Here I have collected formation energy, mean nearest-neighbour distance and effective hole mass for 6 crystals that contain hafnium. All values were calculated with MS2, using GPAW.

| crystal | structure | formation energy (eV/atom) | mean nearest-neighbour distance (Å) | hole mass (mₑ) |
|---|---|---|---|---|
| HfPbO3 | cubic perovskite | −2.479 | 2.234 | 0.5 |
| HfPbN2 | P4/nmm | −0.679 | 2.119 | 0.2 |
| HfO2 | fluorite | −3.468 | 2.186 | 0.7 |
| HfMnIrGe | F-43m | −0.538 | 2.659 | 0.3 |
| HfRhAs | half-Heusler | −0.952 | 2.607 | 0.3 |
| CaHfN2 | P4/nmm | −1.402 | 2.116 | 0.6 |

Of all entries, HfMnIrGe shows the highest formation energy (−0.538 eV/atom) and HfO2 the lowest (−3.468 eV/atom). Crystals with a higher formation energy tend to have a smaller effective hole mass, though not in every case. For HfMnIrGe and HfPbN2 the order is different: HfMnIrGe has the higher formation energy (−0.538 eV/atom versus −0.679 eV/atom), while its effective hole mass (0.3 mₑ) is larger than that of HfPbN2 (0.2 mₑ).